Calculations with BEEF-vdW, performed in VASP 6.6.1, yield the mean nearest-neighbour distance, band gap and elastic constant C12 of the 6 crystals that contain oxygen listed below.

```
crystal,structure,mean nearest-neighbour distance (Å),band gap (eV),C12 (GPa)
Y3ScO,Pm-3m,2.642,0.000,61.4
Sb2SeO2,I4/mmm,2.472,0.231,74.9
Ca2ScTaO6,Fm-3m,2.167,3.236,76.2
BaBiAsO6,P312,2.014,1.513,81.9
Sr2NbAlO6,Fm-3m,2.111,3.030,106.4
YGaO3,cubic perovskite,2.081,2.813,109.2
```

With respect to the elastic constant C12, the extremes are YGaO3 at 109.2 GPa and Y3ScO at 61.4 GPa. The mean nearest-neighbour distance and the elastic constant C12 tend to move in opposite directions across the table. A counterexample is provided by Sr2NbAlO6 and BaBiAsO6. The mean nearest-neighbour distance is 2.111 Å for Sr2NbAlO6 and 2.014 Å for BaBiAsO6, so that of Sr2NbAlO6 is larger. The elastic constant C12 is 106.4 GPa for Sr2NbAlO6 and 81.9 GPa for BaBiAsO6, so that of Sr2NbAlO6 is higher. The calculations do not show which of these crystals can actually be prepared. Some have been described only theoretically.